### A table of calculated bulk modulus and elastic constant C11 for crystals of three elements

Calculations with PBEsol+D3(BJ) in SIESTA 5.4.2 gave the bulk modulus and elastic constant C11 for 17 crystals of three elements, which are tabulated below.

| crystal | bulk modulus (GPa) | C11 (GPa) |
|---|---|---|
| Cs4SeS4 (P-43m) | 20 | 37 |
| MgCdTe2 (P-4m2) | 41 | 61 |
| Zn4Te3Se (P-43m) | 55 | 74 |
| MgZnSe2 (P3m1) | 55 | 78 |
| MgCd4Se5 (I-4m2) | 56 | 79 |
| Cd4HgSe5 (I-4m2) | 57 | 80 |
| Cd2HgSe3 (P3m1) | 63 | 88 |
| RbLaF4 (R-3m) | 50 | 98 |
| GaIn3P4 (P-43m) | 74 | 105 |
| Zn5Te2S3 (I-4m2) | 67 | 113 |
| LaAgF4 (R-3m) | 71 | 137 |
| LiCuS (half-Heusler) | 84 | 138 |
| NaCdF3 (cubic perovskite) | 67 | 139 |
| Ga2AsP (P-4m2) | 78 | 150 |
| Ca2MgO3 (P-3m1) | 132 | 243 |
| InAlN2 (P3m1) | 163 | 262 |
| ZnSnO3 (R32) | 173 | 281 |

The extremes of the bulk modulus were 173 GPa for ZnSnO3 and 20 GPa for Cs4SeS4. In general, a higher bulk modulus went together with a higher elastic constant C11, although not in every case.

The tendency did not hold for MgCd4Se5 compared with RbLaF4: with a higher bulk modulus (56 GPa against 50 GPa), MgCd4Se5 had a lower elastic constant C11, 79 GPa against 98 GPa. A mean bulk modulus of 51 GPa was found for the 6 crystals that contain selenium, and one of 91 GPa for the rest.